# Computed shear modulus and mean nearest-neighbour distance of crystals of space group R3m

Calculations with PET-MAD-S 1.6 in UPET 0.3.1 gave shear modulus and mean nearest-neighbour distance for 12 crystals of space group R3m. The table collects the results.

<table>
<tr><th>crystal</th><th>shear modulus (GPa)</th><th>mean nearest-neighbour distance (Å)</th></tr>
<tr><td>Pb4TeSe3</td><td>10.4</td><td>3.0049</td></tr>
<tr><td>Mg3Cd4Te6Se</td><td>12.3</td><td>2.7750</td></tr>
<tr><td>Mg5Te4S</td><td>13.8</td><td>2.6869</td></tr>
<tr><td>GaIn6As7</td><td>25.6</td><td>2.5993</td></tr>
<tr><td>Al5Sb3As2</td><td>31.2</td><td>2.5502</td></tr>
<tr><td>ZrHfGeN</td><td>86.0</td><td>2.3926</td></tr>
<tr><td>Y2ScAlN4</td><td>105.5</td><td>2.2810</td></tr>
<tr><td>TiAlWC</td><td>93.0</td><td>2.2689</td></tr>
<tr><td>RuWC</td><td>125.0</td><td>2.1174</td></tr>
<tr><td>Ti5W3C4</td><td>61.4</td><td>2.1037</td></tr>
<tr><td>GaBP2</td><td>81.1</td><td>2.0894</td></tr>
<tr><td>InBSbN</td><td>35.4</td><td>1.8841</td></tr>
</table>

The table shows a tendency. As the mean nearest-neighbour distance grows, the shear modulus mostly falls. The tendency fails for Y2ScAlN4 and InBSbN. The mean nearest-neighbour distance is 2.2810 Å for Y2ScAlN4 and 1.8841 Å for InBSbN. The shear modulus is 105.5 GPa for Y2ScAlN4 and 35.4 GPa for InBSbN, so that of Y2ScAlN4 is higher. The mean nearest-neighbour distance hardly separates RuWC (2.1174 Å) from Ti5W3C4 (2.1037 Å). The shear modulus does, at 125.0 GPa against 61.4 GPa. The mean nearest-neighbour distance is largest for Pb4TeSe3 (3.0049 Å). It is smallest for InBSbN (1.8841 Å).